For 7 crystals of space group P4/mmm that contain iodine, the following table gives the densities of states near the Fermi level. These values come from calculations with r2SCAN, carried out in VASP 6.6.1. The structures used here were not relaxed with the same method but had been relaxed beforehand with PBEsol. The column for mean atomic mass stands apart from the rest, because it is determined by the formula rather than obtained from the calculations.

| crystal | DOS within 0.2 eV of the Fermi level (states/eV per atom) | mean atomic mass (u) |
|---|---|---|
| RbAu3IBrCl2 | 0.20 | 119.26 |
| PrBi2IO4 | 0.28 | 93.72 |
| Cs2LiAsI6 | 0.35 | 110.91 |
| LuTi2S4I | 0.46 | 65.73 |
| YTi2S4I | 0.47 | 54.97 |
| LaTi2S4I | 0.56 | 61.22 |
| Ti2InS4I | 0.75 | 58.21 |

- Of all the crystals in the table, Ti2InS4I has the highest density of states near the Fermi level, at 0.75 states/eV per atom, whereas RbAu3IBrCl2 has the lowest density of states near the Fermi level, at 0.20 states/eV per atom.
- As a tendency, the crystals whose mean atomic mass is higher show a lower density of states near the Fermi level, even if a few do not fit.
- A counterexample is provided by Cs2LiAsI6, whose mean atomic mass of 110.91 u is higher than the 93.72 u of PrBi2IO4, while its density of states near the Fermi level (0.35 states/eV per atom) is nevertheless higher than the 0.28 states/eV per atom of PrBi2IO4.
- Among the crystals in the table, 4 contain sulfur. Their mean density of states near the Fermi level is 0.56 states/eV per atom, whereas the mean for the others is 0.28 states/eV per atom.